Table of outward shift of the neighbours, defect formation energy and maximum shift of a host atom for oxygen vacancies

This entry recorded the outward shift of the neighbours, defect formation energy and maximum shift of a host atom of 10 oxygen vacancies. All values were calculated at the SevenNet-l3i5 level with SevenNet 0.13.0.

```
crystal     crystal structure                                                                                      defect  mean outward shift of neighbours (Å)  defect formation energy (eV)  max. shift of a host atom (Å)
Ge3PbO8                  Immm                                                   O vacancy (site 1 of 3), cell of 23 atoms                                -0.018                         1.560                            0.9
SiGeSn2O8                Cmm2                                                   O vacancy (site 2 of 4), cell of 23 atoms                                 0.207                         3.842                            0.7
SiGeO4                   Cmmm  O vacancy (next to 1 Ge and 2 Si), +2% biaxial strain in the (001) plane, cell of 23 atoms                                -0.169                         4.363                            0.7
Sr2NbRuO6                I4/m                                                   O vacancy (6-fold site), cell of 29 atoms                                -0.040                         4.632                            0.1
K2TaNbO6                   Pm                                                   O vacancy (site 1 of 5), cell of 29 atoms                                 0.116                         5.082                            0.2
YTaSi2O8                  I-4                                                   O vacancy (site 1 of 2), cell of 23 atoms                                -0.118                         5.383                            0.2
TaNbO5                 P2_1/m                                                   O vacancy (site 3 of 4), cell of 27 atoms                                 0.052                         5.735                            0.3
MgTiO3                   C2/m                                                   O vacancy (5-fold site), cell of 29 atoms                                 0.190                         6.013                            0.3
Mg2Al3InO8                 Cm                                                   O vacancy (site 7 of 8), cell of 55 atoms                                -0.112                         6.943                            0.1
YAlO3                    Imma                                                   O vacancy (5-fold site), cell of 39 atoms                                -0.102                         7.696                            0.1
```

The table showed a tendency for crystals of higher defect formation energy to have a smaller maximum shift of a host atom. Compared with the O vacancy in Sr2NbRuO6, the O vacancy in MgTiO3 had a higher defect formation energy, 6.013 eV against 4.632 eV, but a larger maximum shift of a host atom, 0.3 Å against 0.1 Å, contrary to the tendency. Another exception was found for the O vacancy in TaNbO5 and the O vacancy in K2TaNbO6. Although the O vacancy in TaNbO5 had the higher defect formation energy, at 5.735 eV compared with 5.082 eV for the O vacancy in K2TaNbO6, its maximum shift of a host atom (0.3 Å) was larger than that of the O vacancy in K2TaNbO6 (0.2 Å). For the 3 crystals that contain germanium, the mean defect formation energy came to 3.255 eV. The remaining crystals averaged 5.926 eV.

The energies listed were for neutral defects, where atoms were exchanged with the pure elements.